Lattice parameter a, density of states near the Fermi level and density across crystals of space group P6/mmm that contain copper

The rows hold 6 crystals of space group P6/mmm that contain copper. Their lattice parameter a, density of states near the Fermi level and density are calculated values, obtained with PBE in SIESTA. Mean atomic mass comes from the formula alone, not from the calculations.

```
crystal	a (Å)	DOS within 0.2 eV of the Fermi level (states/eV per atom)	density (g/cm³)	mean atomic mass (u)
LaCu3Sn2	5.83	0.5	7.62	94.5
LaCu5	5.16	0.6	7.97	76.1
CaCu5	5.13	0.4	6.47	59.6
NaCu2	4.54	0.3	5.37	50.0
LaCu2	4.32	0.6	7.06	88.7
LiCu2	4.21	0.3	5.89	44.7
```

Mean atomic mass and lattice parameter a go together, as a rule. A higher mean atomic mass mostly comes with a larger lattice parameter a. One exception is LaCu2. Its mean atomic mass is higher than that of CaCu5, 88.7 u against 59.6 u. Yet its lattice parameter a is smaller, 4.32 Å against 5.13 Å. The lattice parameter a ranges from 4.21 Å for LiCu2 to 5.83 Å for LaCu3Sn2.

PBE usually overestimates volumes slightly. The densities are then slightly underestimated.